We calculated the mean nearest-neighbour distance, density of states near the Fermi level and band gap of 6 crystals that contain rubidium with LDA. The calculations used CP2K 2026.2. The table gives the results.

| crystal | mean nearest-neighbour distance (Å) | DOS within 0.2 eV of the Fermi level (states/eV per atom) | band gap (eV) |
|---|---|---|---|
| RbC8 (P6/mmm) | 1.611 | 0.23 | 0.00 |
| RbCu4S3 (P4/mmm) | 2.417 | 0.45 | 0.00 |
| RbBiO3 (cubic perovskite) | 2.299 | 0.46 | 0.00 |
| RbMnBi (P4/nmm) | 3.084 | 0.62 | 0.00 |
| RbMnSb (P4/nmm) | 2.996 | 0.71 | 0.00 |
| RbMnP (P4/nmm) | 2.595 | 0.77 | 0.00 |

In most cases, a higher density of states near the Fermi level goes with a larger mean nearest-neighbour distance. RbMnP and RbMnBi go against this trend. The density of states near the Fermi level of RbMnP is higher (0.77 states/eV per atom against 0.62 states/eV per atom). Yet its mean nearest-neighbour distance is smaller: 2.595 Å against 3.084 Å. RbMnBi has the largest mean nearest-neighbour distance, 3.084 Å. RbC8 has the smallest mean nearest-neighbour distance, 1.611 Å.

Band gaps calculated with LDA tend to be too small.